This table gives the density of states near the Fermi level and work function of 11 films that contain lanthanum. The figures were calculated, using PBEsol within SIESTA.

```
crystal	crystal structure	film	DOS within 0.2 eV of the Fermi level (states/eV per atom)	work function (eV)
La2SiC3(001)	–	13 Å, Si at the surface	0.4	4.97
LaGaSb2(110)	C222_1	12.8 Å	0.4	4.25
LaAgSb2(100)	P4/nmm	6.6 Å	0.6	4.00
LaRh2B2C(100)	I4/mmm	5.8 Å	0.4	3.74
LaCoAgGe2(100)	I-4m2	6.3 Å	0.8	3.54
LaMg3(110)	Fm-3m	7.9 Å	0.8	2.92
LaZn2(110)	Imma	3.9 Å	1.2	2.34
La2InNi2(100)	P4/mbm	11.3 Å	0.8	2.17
LaY2(11-20)	P-6m2	5.4 Å	2.0	2.14
LaYS2(001)	–	11 Å, La at the surface	0.5	1.99
LaScAg2(110)	–	10 Å, La at the surface	1.1	1.72
```

The largest work function in the table belongs to La2SiC3(001), at 4.97 eV, and the smallest to LaScAg2(110), at 1.72 eV. As a general trend, a crystal with a higher density of states near the Fermi level tends to have a smaller work function. One case running against this is LaCoAgGe2(100), whose density of states near the Fermi level (0.8 states/eV per atom) exceeds that of LaYS2(001) (0.5 states/eV per atom) while its work function (3.54 eV) is larger than that of LaYS2(001) (1.99 eV).